### Point defects in crystals that contain copper: distance to the site's neighbours and density of states near the Fermi level

The values in the table come from HSE06 calculations in the unnamed plane-wave code and give the distance to the site's neighbours and density of states near the Fermi level of 10 point defects in crystals that contain copper.

| crystal | crystal structure | defect | mean distance to neighbours (Å) | DOS within 0.4 eV of the Fermi level (states/eV per atom) |
|---|---|---|---|---|
| ScInCu | P6_3/mmc | Y-doped, cell of 36 atoms | 3.1657 | 0.508 |
| CuPt7 | Fm-3m | Zn-doped, cell of 32 atoms | 2.7589 | 0.840 |
| CuPd | CsCl type | 12.5% Pt | 2.6522 | 0.438 |
| Cu3Pt | Cu3Au type | Au-doped, cell of 32 atoms | 2.6501 | 0.226 |
| Al2Cu | I4/mcm | 6.25% Nb | 2.6485 | 0.310 |
| Cu | fcc | 6.25% Be | 2.5185 | 0.235 |
| Al3Cu2 | P-3m1 | Si-doped, cell of 30 atoms | 2.4808 | 0.223 |
| BaCu6As2 | P4/mmm | 12.5% Ge | 2.4513 | 0.201 |
| Cu2GeS3 | Imm2 | As-doped, cell of 30 atoms | 2.3446 | 0.105 |
| La2CuO4 | I4/mmm | P-doped, cell of 35 atoms | 2.2046 | 0.012 |

The table shows a general tendency for the distance to the site's neighbours to increase along with the density of states near the Fermi level, although not in every case. The tendency does not hold for Zn-doped CuPt7 and Y-doped ScInCu. With 0.840 states/eV per atom against 0.508 states/eV per atom, Zn-doped CuPt7 has the higher density of states near the Fermi level, yet its distance to the site's neighbours is smaller: 2.7589 Å against 3.1657 Å. The distance to the site's neighbours ranges from 2.2046 Å for P-doped La2CuO4 to 3.1657 Å for Y-doped ScInCu.